Calculated Young's modulus and Poisson's ratio for 9 crystals that contain oxygen. Method: SevenNet-l3i5+D3(BJ). Code: SevenNet 0.13.0.

| crystal | Young's modulus (GPa) | Poisson's ratio |
|---|---|---|
| Hf2GeSnO8 (Immm) | 248.25 | 0.299 |
| LaTaPb2O6 (C2/m) | 97.32 | 0.350 |
| Bi2O3 (Fd-3m) | 52.07 | 0.296 |
| BiSbBr2O2 (Imma) | 53.32 | 0.259 |
| HfO2 (rutile) | 253.18 | 0.309 |
| Cr2CuAgO4 (C2/m) | 99.17 | 0.381 |
| Ca8Bi3AsO2 (Amm2) | 43.23 | 0.350 |
| HfSiO4 (P2) | 36.31 | 0.329 |
| Bi3SbBr4O4 (I4mm) | 55.17 | 0.254 |

Largest value of Poisson's ratio is for Cr2CuAgO4 (0.381). Smallest is for Bi3SbBr4O4 (0.254). Sorting by Poisson's ratio says little about Young's modulus here. Hf2GeSnO8 and Bi2O3 have nearly the same Poisson's ratio (0.299 and 0.296). Their Young's moduli differ clearly: 248.25 GPa and 52.07 GPa.